The table below lists the maximum atomic spin moment and band gap on the k-point mesh of 13 crystals that contain potassium, calculated with r2SCAN in VASP. Before these calculations, all structures were relaxed using PBE+U. Zero stands for any gap under 0.1 eV. The mean atomic mass needs no calculation, since it follows from the formula alone.

```
crystal,structure,mean atomic mass (u),max. spin moment of an atom (μB),gap on the k-point mesh (eV)
CsK2V2F9,P6_3/mmc,34.57,1.9,0.0
KNaCoF4,P4/mmm,28.14,2.7,0.0
KV3AlO8,Cm,26.68,1.2,0.0
K2Y2V3O10,I4/mmm,33.46,1.0,0.0
KMn4Fe3O12,Im-3,30.92,4.0,0.0
KVTl6O6,R-3m,100.88,0.0,0.8
KCrOF3,Pbam,27.35,2.1,0.8
KNaMn2O3,P2_12_12_1,31.42,4.4,1.1
RbK2FeO3,C2/m,38.22,3.9,2.1
RbK2FeF5,P4/mbm,34.94,3.7,2.2
Rb2KFeF6,Fm-3m,37.99,4.3,2.8
KNaMn2F6,P2_1/m,28.60,4.6,3.3
CsKMn2F6,P4/mmm,39.59,4.6,3.9
```

Of the crystals in the table, 4 contain vanadium. Their mean band gap on the k-point mesh is 0.2 eV, whereas that of the rest is 1.8 eV. The band gap on the k-point mesh and the maximum atomic spin moment broadly move together. A crystal with a larger band gap on the k-point mesh will usually have a larger maximum atomic spin moment, though not always. Compare KVTl6O6 with KNaCoF4: KVTl6O6 has the larger band gap on the k-point mesh (0.8 eV against 0.0 eV) but the smaller maximum atomic spin moment (0.0 μB against 2.7 μB).